# Computed electron affinity, surface energy and ionisation energy of films with (10-10) faces that contain tellurium

For 13 films with (10-10) faces that contain tellurium I computed electron affinity, surface energy and ionisation energy at the PBEsol level in Quantum ESPRESSO. The table gives the values.

```
crystal           crystal structure    film  electron affinity (eV)  surface energy (J/m²)  ionisation energy (eV)
MgTe(10-10)                wurtzite  15.8 Å                   3.458                  0.332                    5.87
MgZnCdTe3(10-10)             P6_3mc   3.9 Å                   3.380                  0.254                    5.40
Cd3TeSe2(10-10)              P6_3mc   3.8 Å                   3.837                  0.243                    5.34
NaLaTe2(10-10)                 R-3m   7.9 Å                   3.697                  0.692                    5.26
CdTe(10-10)                wurtzite  15.8 Å                   4.155                  0.243                    5.25
ZnTe(10-10)                wurtzite   7.4 Å                   3.417                  0.290                    5.19
HgTe(10-10)                  P3_221  13.0 Å                   4.054                  0.326                    4.90
PtTe2(10-10)              CdI2 type   3.5 Å                   4.300                  0.425                    4.69
Pb6Te5Se(10-10)               P-3m1   7.8 Å                   4.148                  0.419                    4.67
SbTe(10-10)                   P-3m1   5.0 Å                   4.337                  0.358                    4.60
Pb3Te2Se(10-10)               P-3m1  15.5 Å                   4.039                  0.430                    4.55
PdTe2(10-10)              CdI2 type   3.5 Å                   4.400                  0.377                    4.47
GeTe(10-10)               NiAs type   7.4 Å                   4.215                  0.298                    4.26
```

The largest electron affinity in the table belongs to PdTe2(10-10) (4.400 eV), the smallest to MgZnCdTe3(10-10) (3.380 eV). Sorting by electron affinity shows a tendency: the crystals with a larger electron affinity mostly have a lower ionisation energy. An exception is Cd3TeSe2(10-10): its electron affinity (3.837 eV) is larger than that of ZnTe(10-10) (3.417 eV), yet its ionisation energy (5.34 eV) is higher than that of ZnTe(10-10) (5.19 eV). Another exception concerns CdTe(10-10) and Pb3Te2Se(10-10): CdTe(10-10) has the larger electron affinity (4.155 eV against 4.039 eV), yet its ionisation energy is higher than that of Pb3Te2Se(10-10) (5.25 eV against 4.55 eV).